For 7 crystals that contain oxygen we compute the mean nearest-neighbour distance, shear modulus, elastic constant C12 and elastic constant C11 with vdW-DF-C09, using SIESTA, and collect the results in the table below.

\begin{tabular}{lrrrrr}
\hline
crystal & structure & mean nearest-neighbour distance (Å) & shear modulus (GPa) & C12 (GPa) & C11 (GPa) \\
\hline
IrO2 & Pa-3 & 1.9931 & 149.7 & 250.06 & 498 \\
CdMoSiO6 & P312 & 1.8717 & 56.4 & 167.17 & 304 \\
SiO2 & I4\_1/amd & 1.7757 & 149.8 & 105.38 & 493 \\
Sr2SiO4 & I4/mmm & 2.0296 & 87.2 & 91.48 & 235 \\
SnPbO2 & P4/nmm & 2.2925 & 17.7 & 73.85 & 80 \\
Ca2SO & P4/mmm & 2.6441 & 54.7 & 49.49 & 147 \\
WO3 & ReO3 type & 1.9070 & 129.6 & 43.44 & 664 \\
\hline
\end{tabular}

Ca2SO shows the largest mean nearest-neighbour distance in the table (2.6441 Å), while SiO2 shows the smallest (1.7757 Å). The table shows a general tendency for the mean nearest-neighbour distance to drop as the shear modulus grows. Compare IrO2 with CdMoSiO6. The shear modulus of IrO2 is higher (149.7 GPa against 56.4 GPa), while its mean nearest-neighbour distance is larger (1.9931 Å against 1.8717 Å).